Point defects in crystals that contain tin compared by outward shift of the neighbours and density of states near the Fermi level

We start from 18 point defects in crystals that contain tin. For each of them the table gives the outward shift of the neighbours and density of states near the Fermi level, calculated at the PBE+D3(BJ) level with VASP 6.6.1.

| crystal | crystal structure | defect | mean outward shift of neighbours (Å) | DOS within 0.4 eV of the Fermi level (states/eV per atom) |
|---|---|---|---|---|
| Pt2SnSe6 | P-3m1 | Se-on-Sn antisite, cell of 36 atoms | -0.04 | 0.2 |
| Sn2TeSe2S | P3m1 | Te-on-Se antisite (site 2 of 2), cell of 24 atoms | 0.03 | 0.3 |
| NbSnS4 | P-3m1 | S vacancy (next to 3 Nb), cell of 23 atoms | 0.34 | 0.3 |
| ZrSnSe4 | P2/m | Se-on-Sn antisite, cell of 24 atoms | -0.09 | 0.2 |
| Sn4TeSe3S4 | P3m1 | Se vacancy (site 2 of 3), cell of 35 atoms | 0.04 | 0.2 |
| W2MoSnS8 | P3m1 | S-on-W antisite (site 1 of 2), cell of 36 atoms | 0.07 | 0.1 |
| TiSnSeS3 | Pm | Sn-on-Se antisite, cell of 24 atoms | 0.11 | 0.2 |
| GeSn3Se8 | C2/m | Sn vacancy (site 1 of 2), cell of 23 atoms | -0.34 | 0.3 |
| TaSnS4 | P-3m1 | Sn vacancy, cell of 23 atoms | -0.02 | 0.6 |
| TiSnSe4 | P-3m1 | Ti-on-Sn antisite, cell of 24 atoms | -0.11 | 0.4 |
| Sn2Te2SeS | P3m1 | Te vacancy (site 1 of 2), cell of 23 atoms | -0.07 | 0.4 |
| CuSn3O4 | P4mm | O vacancy (next to 2 Cu), cell of 31 atoms | -0.16 | 0.2 |
| TiTaSnS6 | P3m1 | S vacancy (site 3 of 6), cell of 35 atoms | 0.34 | 0.3 |
| ZrSnTe4 | P2/m | Sn-on-Te antisite (next to 2 Sn and 1 Zr), cell of 24 atoms | 0.10 | 0.4 |
| ReMoSn2S8 | P3m1 | S vacancy (site 1 of 8), cell of 35 atoms | -0.06 | 0.3 |
| TaSnSe4 | P-3m1 | Sn-on-Se antisite (next to 3 Ta), cell of 24 atoms | 0.07 | 0.4 |
| GeSnSe4 | P2/m | Ge-on-Sn antisite, +1.5% biaxial strain in the (100) plane, cell of 24 atoms | -0.11 | 0.3 |
| Sn2TeSeS2 | P3m1 | Se vacancy, cell of 23 atoms | 0.00 | 0.3 |

For these crystals, the density of states near the Fermi level and the outward shift of the neighbours appear to vary independently of each other.